Using GPAW 26.7.0 at the r2SCAN level, I obtained the gap between filled and empty levels and maximum shift of a host atom of 6 point defects in crystals that contain hydrogen, as listed below.

| crystal | crystal structure | defect | gap between filled and empty levels (eV) | max. shift of a host atom (Å) |
|---|---|---|---|---|
| SrHBr | P4/nmm | Br vacancy, cell of 23 atoms | 0.6 | 0.1 |
| NaLiSiH6 | F-43m | H vacancy, cell of 35 atoms | 0.4 | 0.1 |
| CaMg3H8 | Immm | H vacancy (next to 1 Ca, 1 H and 2 Mg), cell of 23 atoms | 0.5 | 0.2 |
| NaH | rock salt | Li interstitial, cell of 33 atoms | 0.0 | 0.4 |
| KH | rock salt | K interstitial, cell of 33 atoms | 0.0 | 0.6 |
| LiHS | Pmc2_1 | Li interstitial, cell of 25 atoms | 0.0 | 0.7 |

Crystals with a larger gap between filled and empty levels mostly have a smaller maximum shift of a host atom. I note an exception in the H vacancy in CaMg3H8 and the H vacancy in NaLiSiH6: the H vacancy in CaMg3H8 has the larger gap between filled and empty levels (0.5 eV, against 0.4 eV for the H vacancy in NaLiSiH6), while its maximum shift of a host atom of 0.2 Å is larger than the 0.1 Å of the H vacancy in NaLiSiH6.